Below are the density and bulk modulus of 12 crystals of three elements. These were computed, not measured. We used PET-OMat-S as run in UPET.

\begin{tabular}{lrrr}
\hline
crystal & structure & density (g/cm³) & bulk modulus (GPa) \\
\hline
TiNbAl6 & P4/mmm & 3.946 & 111.28 \\
Ti3NbSi8 & Cm & 4.379 & 136.11 \\
TiGeC2 & P6\_3mc & 4.658 & 156.69 \\
Mn2Al3Co & P4/mmm & 5.450 & 150.31 \\
TiCrB & P-62m & 5.548 & 203.23 \\
Ge4PbC5 & R3m & 6.887 & 139.03 \\
FeNi3B4 & Pm & 7.150 & 263.01 \\
Mn2Co2N & Cmmm & 7.845 & 164.25 \\
CoNi2Pd & I-4m2 & 9.772 & 171.90 \\
Al2PtRh & C2/m & 9.907 & 160.84 \\
TiTaN2 & P-3m1 & 10.172 & 279.45 \\
MnCoPt2 & P3m1 & 14.749 & 169.18 \\
\hline
\end{tabular}

We saw a tendency in the table. Where the bulk modulus was higher, the density was mostly higher too. The tendency failed for TiCrB and Al2PtRh. TiCrB had a higher bulk modulus (203.23 GPa against 160.84 GPa). But its density of 5.548 g/cm³ was lower than the 9.907 g/cm³ of Al2PtRh.

FeNi3B4 and MnCoPt2 also broke the trend. The bulk modulus of FeNi3B4 was 263.01 GPa, and that of MnCoPt2 was 169.18 GPa. So FeNi3B4 had the higher bulk modulus. Even so, its density of 7.150 g/cm³ was lower than the 14.749 g/cm³ of MnCoPt2. A similar bulk modulus did not mean a similar density. CoNi2Pd and MnCoPt2 had bulk modulus values of 171.90 GPa and 169.18 GPa, but density values of 9.772 g/cm³ and 14.749 g/cm³. The 5 crystals that contain titanium had a mean density of 5.741 g/cm³. The others averaged 8.823 g/cm³. The density was highest for MnCoPt2 (14.749 g/cm³) and lowest for TiNbAl6 (3.946 g/cm³).